## Calculated mean nearest-neighbour distance and surface energy of films with (10-10) faces

This table contains the mean nearest-neighbour distance and surface energy of 19 films with (10-10) faces. All values were obtained from calculations with PET-MAD-S 1.6 in UPET.

```
crystal,crystal structure,film,mean nearest-neighbour distance (Å),surface energy (J/m²)
TiTa2C3(10-10),P-3m1,8.1 Å,2.0552,4.04
Hf2TiN3(10-10),P-3m1,8.2 Å,2.0816,2.82
ZrTaB2(10-10),R-3m,3.9 Å,2.1454,2.80
ZrHf5N6(10-10),P-62m,9.5 Å,2.1822,2.79
RbC8(10-10),P6/mmm,8.6 Å,1.6103,2.68
Al3CoNi2(10-10),P-3m1,3.5 Å,2.3413,2.37
VMoN2(10-10),P-3m1,7.2 Å,2.0246,2.28
Al5W(10-10),P6_322,12.8 Å,2.6819,2.21
Ti3In3Ir2(10-10),P-62m,6.3 Å,2.6059,2.07
TiMoN2(10-10),P-3m1,9.8 Å,2.0865,1.92
NbMoAs2(10-10),P-3m1,11.5 Å,2.5233,1.42
LiCdCu2(10-10),P6_3/mmc,7.3 Å,2.4900,1.31
Pd2As(10-10),P-62m,11.6 Å,2.4779,0.96
AlP(10-10),wurtzite,10.1 Å,2.3172,0.89
Ga6SbAs5(10-10),P31m,18.2 Å,2.4585,0.59
BaMg2(10-10),P6_3/mmc,11.3 Å,3.3341,0.47
InAs(10-10),wurtzite,3.8 Å,2.6015,0.43
InSb(10-10),wurtzite,12.1 Å,2.8020,0.40
CdSe(10-10),wurtzite,3.7 Å,2.5728,0.29
```

The surface energy and the mean nearest-neighbour distance tend to move in opposite directions: crystals with a higher surface energy mostly show a smaller mean nearest-neighbour distance. Compared with Ga6SbAs5(10-10), Al5W(10-10) has the higher surface energy (2.21 J/m² against 0.59 J/m²) and nevertheless the larger mean nearest-neighbour distance (2.6819 Å against 2.4585 Å), contrary to the tendency. The same irregularity appears for Ti3In3Ir2(10-10) relative to AlP(10-10). Here Ti3In3Ir2(10-10) has the higher surface energy of the two, with 2.07 J/m² against 0.89 J/m², and yet its mean nearest-neighbour distance is larger, amounting to 2.6059 Å as against 2.3172 Å for AlP(10-10). Averaged over the 4 crystals that contain titanium, the surface energy is 2.71 J/m². For the others, the mean is 1.46 J/m².